### Calculated values of elastic constant C12 and formation energy: crystals that contain palladium

The table lists the elastic constant C12 and formation energy of 11 crystals that contain palladium, calculated with PBEsol in the unnamed plane-wave code.

| crystal | C12 (GPa) | formation energy (eV/atom) |
|---|---|---|
| CaPd (CsCl type) | 54.8 | -0.6084 |
| MnCo5Pd2 (I4/mmm) | 82.4 | 0.0844 |
| InAuPd (half-Heusler) | 117.3 | -0.1150 |
| CaPd5Se (P4/mmm) | 119.2 | -0.4221 |
| CuPdSn (I4/mmm) | 126.0 | -0.2952 |
| NiAuPdSn (P3m1) | 127.3 | -0.0635 |
| Pd3Si2 (P-3m1) | 142.8 | -0.5422 |
| Cu7Pd (Fm-3m) | 149.4 | -0.0445 |
| PdSi (NiAs type) | 164.2 | -0.4645 |
| NiPd2IrGe2 (P4/nmm) | 165.6 | -0.3506 |
| Ni3Pd (P6_3/mmc) | 171.0 | 0.0557 |

In this table there is no clear relation between the elastic constant C12 and the formation energy. The highest formation energy here belongs to MnCo5Pd2 (0.0844 eV/atom), and the lowest to CaPd (-0.6084 eV/atom).